# Values of mean nearest-neighbour distance and electron affinity for films with (110) faces

With PBE in VASP, the mean nearest-neighbour distance and electron affinity were calculated for 9 films with (110) faces, and the table collects the results.

| crystal | crystal structure | film | mean nearest-neighbour distance (Å) | electron affinity (eV) |
|---|---|---|---|---|
| In2Se3(110) | Imm2 | 11.6 Å | 2.569 | 4.8 |
| NbNO(110) | I4_1md | 5.6 Å | 1.886 | 4.5 |
| GaSb(110) | zinc blende | 6.6 Å | 2.687 | 4.5 |
| CdSiAs2(110) | I-42d | 8.5 Å | 2.430 | 4.3 |
| InAs(110) | zinc blende | 8.8 Å | 2.659 | 4.1 |
| InSb(110) | zinc blende | 9.4 Å | 2.858 | 3.9 |
| SnS(110) | rock salt | 8.1 Å | 2.663 | 3.6 |
| CePdBi(110) | half-Heusler | 4.9 Å | 2.747 | 3.0 |
| NaBr(110) | rock salt | 10.6 Å | 2.934 | 2.4 |

On the whole, the mean nearest-neighbour distance falls as the electron affinity rises, though not in every case. A counterexample is GaSb(110), whose electron affinity of 4.5 eV is larger than the 4.1 eV of InAs(110), while its mean nearest-neighbour distance, 2.687 Å, is larger than the 2.659 Å found for InAs(110). In the table, the largest electron affinity belongs to In2Se3(110) (4.8 eV) and the smallest electron affinity to NaBr(110) (2.4 eV).